# Computed values for crystals of space group Fddd that contain oxygen: minimum direct gap and lattice parameter a

These are my PBE results from the unnamed code for 6 crystals of space group Fddd that contain oxygen, listing the minimum direct gap and lattice parameter a of each.

```json
[
  {"crystal": "ScHO", "minimum direct gap (eV)": 2.15, "a (Å)": 6.81},
  {"crystal": "LaHO", "minimum direct gap (eV)": 2.37, "a (Å)": 7.66},
  {"crystal": "YHO", "minimum direct gap (eV)": 2.59, "a (Å)": 7.28},
  {"crystal": "InHO", "minimum direct gap (eV)": 2.31, "a (Å)": 7.53},
  {"crystal": "InOF", "minimum direct gap (eV)": 1.32, "a (Å)": 7.17},
  {"crystal": "LiAuO", "minimum direct gap (eV)": 0.73, "a (Å)": 7.57}
]
```

The lattice parameter a tells you little about the minimum direct gap in this table. I don't see a consistent pattern.